Calculated values (PBE+D3(BJ), CP2K) of the density and mean nearest-neighbour distance are tabulated for 13 crystals that contain oxygen. Mean atomic masses are taken from the formulas, not from the calculations.

| crystal | structure | density (g/cm³) | mean atomic mass (u) | mean nearest-neighbour distance (Å) |
|---|---|---|---|---|
| SiO2 | Pna2_1 | 2.30 | 20.03 | 1.62 |
| SiO2 | P6_222 | 2.42 | 20.03 | 1.62 |
| Al2O3 | Ia-3 | 3.82 | 20.39 | 1.86 |
| GaInCu2O4 | P-3m1 | 6.14 | 46.95 | 1.92 |
| Ca2GeO4 | P2_1/c | 3.57 | 30.97 | 1.93 |
| GeSnO4 | I4_1md | 6.32 | 42.56 | 1.94 |
| CdCu2SnO4 | C2/m | 6.06 | 52.78 | 1.94 |
| MgO | P6_3/mmc | 2.93 | 20.15 | 2.03 |
| MgSnO2 | P2_1/m | 4.43 | 43.75 | 2.06 |
| K2Zn2O3 | P2_1/c | 4.02 | 36.71 | 2.15 |
| La2O3 | P-3m1 | 6.57 | 65.16 | 2.44 |
| Ca3SiO | Imma | 2.64 | 32.86 | 2.49 |
| Ca3GeO | Imma | 3.31 | 41.77 | 2.51 |

The density ranges from 2.30 g/cm³ for SiO2 (Pna2_1) to 6.57 g/cm³ for La2O3. Crystals with a higher density mostly have a higher mean atomic mass as well. An exception is Al2O3: its density is higher than that of Ca3SiO (3.82 g/cm³ against 2.64 g/cm³), yet its mean atomic mass is lower (20.39 u against 32.86 u). Although the atoms of Ca3SiO are heavier on average than those of Al2O3, its density is lower. The volume per atom is 20.64 Å³ for Ca3SiO and 8.86 Å³ for Al2O3, and since density is mean atomic mass over volume per atom, the larger volume explains the result. Split by whether they contain silicon, the crystals give mean densities of 2.45 g/cm³ (3 crystals) and 4.72 g/cm³ (the rest).